The table holds the effective hole mass, lattice parameter a and minimum direct gap of 8 crystals of space group P-4m2. All values are my own calculations with SCAN, run in GPAW 26.7.0.

| crystal | hole mass (mₑ) | a (Å) | minimum direct gap (eV) |
|---|---|---|---|
| YNbO4 | 1.6 | 3.5586 | 2.6 |
| LuNbO4 | 1.5 | 3.5343 | 2.5 |
| ZnBeS2 | 0.5 | 3.6054 | 3.6 |
| Al2SbP | 0.3 | 4.1013 | 1.0 |
| AlGa2InP4 | 0.2 | 3.9383 | 1.8 |
| Al2SbAs | 0.2 | 4.1798 | 1.0 |
| Al2Ga2SbAs3 | 0.2 | 4.0981 | 1.1 |
| AlGa2InAs4 | 0.1 | 4.0814 | 0.7 |

As a rule, a larger minimum direct gap goes with a smaller lattice parameter a in this table. An exception I find is ZnBeS2, whose minimum direct gap (3.6 eV) is larger than that of LuNbO4 (2.5 eV) while its lattice parameter a (3.6054 Å) is larger than that of LuNbO4 (3.5343 Å). In this set the lattice parameter a is smallest for LuNbO4 (3.5343 Å) and largest for Al2SbAs (4.1798 Å). Mean lattice parameter a: 4.0798 Å over the 5 crystals that contain aluminium, 3.5661 Å over the rest.